Listed below are 8 crystals of space group C2/m that contain phosphorus and their shear modulus, Debye temperature and minimum optical phonon frequency, each computed in UPET 0.3.1 with PET-OMat-S.

| crystal | shear modulus (GPa) | elastic Debye temperature (K) | min. optical phonon at Γ (cm⁻¹) |
|---|---|---|---|
| NiSnP2O8 | 59.46 | 536 | 124 |
| TaAsP | 76.90 | 370 | 117 |
| TaNb2P3 | 54.02 | 347 | 73 |
| LiPSe2 | 12.81 | 218 | 58 |
| Ni3P2Cl2 | 30.98 | 342 | -48 |
| TaNb4P5 | 49.39 | 347 | -65 |
| TaNb3P4 | 56.99 | 366 | -88 |
| YGaInP3 | 31.51 | 308 | -163 |

The Debye temperatures roughly follow the shear moduli, with the higher Debye temperatures found mostly among the crystals of higher shear modulus. This does not hold for TaAsP compared with NiSnP2O8. With a higher shear modulus, 76.90 GPa versus 59.46 GPa, TaAsP nonetheless has a lower Debye temperature, 370 K versus 536 K. The lowest shear modulus was calculated for LiPSe2, 12.81 GPa, whereas TaAsP reaches the highest shear modulus in the set, 76.90 GPa. The 4 crystals that contain tantalum have a mean shear modulus of 59.33 GPa, against 33.69 GPa for the rest. Negative frequencies in the table below stand for imaginary phonon modes. A structure with such modes is not stable in the form in which it was computed.